**Calculated volume per atom and density of crystals of space group P6_3/m**

The values in the table are not measured but calculated: volume per atom and density for 10 crystals of space group P6_3/m, obtained with PBEsol in GPAW. The mean atomic mass in the table is simply derived from the formula of each crystal.

```
crystal   volume per atom (Å³)  mean atomic mass (u)  density (g/cm³)
KMo3Te3                 25.963                101.39              6.5
Nb3Te4                  25.073                112.73              7.5
TlMo3Te3                24.888                125.00              8.3
Nb3Se4                  21.087                 84.94              6.7
KMo3S3                  20.693                 60.45              4.9
NaMo3Se3                20.406                 78.25              6.4
Sr3InN3                 19.958                 59.96              5.0
Nb3S4                   18.737                 58.14              5.2
Fe2Se3O9                14.123                 35.19              4.1
Ge3N4                   12.554                 39.13              5.2
```

Looking down the volume per atom column, the largest value belongs to KMo3Te3 (25.963 Å³) and the smallest to Ge3N4 (12.554 Å³). As a rule, the mean atomic mass and the volume per atom rise together here, although the rule need not hold for every pair. Check TlMo3Te3 and KMo3Te3 for yourself. TlMo3Te3 has the higher mean atomic mass (125.00 u, against 101.39 u for KMo3Te3), yet its volume per atom (24.888 Å³) is smaller than that of KMo3Te3 (25.963 Å³). The volume per atom increases steadily down the group: Nb3S4 18.737 Å³, Nb3Se4 21.087 Å³, Nb3Te4 25.073 Å³.